## A table of minimum direct gaps for crystals that contain lead

Here are the minimum direct gaps I calculated for 7 crystals that contain lead, using HSE06 as implemented in VASP. Before these calculations, the structures were relaxed with r2SCAN+rVV10. I included the mean atomic mass, though it comes from the formula alone and not from the calculations.

| crystal | mean atomic mass (u) | minimum direct gap (eV) |
|---|---|---|
| SnPbF4 (P4/nmm) | 67.0 | 4.4 |
| SnPb3O6 (R3) | 83.6 | 3.2 |
| TaPb2BiO6 (Pmm2) | 90.0 | 2.4 |
| SnPb5O8 (P-1) | 91.6 | 3.7 |
| SnPbBr4 (P4/nmm) | 107.6 | 2.4 |
| PbO (P6_3mc) | 111.6 | 2.2 |
| PbSb2Te4 (R-3m) | 137.3 | 0.6 |

No crystal in the table has a minimum direct gap above that of SnPbF4, which is 4.4 eV, or below that of PbSb2Te4, which is 0.6 eV. The minimum direct gap tends to move opposite to the mean atomic mass, in the sense that crystals whose mean atomic mass is higher mostly have a smaller minimum direct gap. Not every pair fits, though. SnPb5O8 has a mean atomic mass of 91.6 u and SnPb3O6 one of 83.6 u, so SnPb5O8 is the one with the higher mean atomic mass, and still its minimum direct gap of 3.7 eV is larger than the 3.2 eV of SnPb3O6.